This table gives the maximum atomic spin moments of 7 crystals of three elements, as obtained from r2SCAN calculations carried out in GPAW. The column with the mean atomic mass contains no calculated values. These follow from the formula of each crystal.

| crystal | max. spin moment of an atom (μB) | mean atomic mass (u) |
|---|---|---|
| Cs2MnSe2 (Ibam) | 4.285 | 95.7 |
| MnBeSe2 (P-4m2) | 4.308 | 55.5 |
| MnIn2F4 (I4/mmm) | 4.500 | 51.5 |
| BaMnO3 (R3m) | 2.725 | 48.1 |
| SrRuO3 (Imma) | 1.445 | 47.3 |
| CaNi4O8 (R-3m) | 1.701 | 31.0 |
| Cu3Si4O12 (Im-3) | 0.249 | 26.1 |

The largest maximum atomic spin moment in the table belongs to MnIn2F4, with 4.500 μB, and the smallest maximum atomic spin moment to Cu3Si4O12, with 0.249 μB. In most cases, a larger maximum atomic spin moment goes together with a higher mean atomic mass. MnIn2F4 is an exception to this trend: its maximum atomic spin moment is larger than that of Cs2MnSe2 (4.500 μB against 4.285 μB), yet its mean atomic mass is lower (51.5 u against 95.7 u). For the 4 crystals that contain oxygen, the mean maximum atomic spin moment comes to 1.530 μB. The other crystals give a mean of 4.364 μB.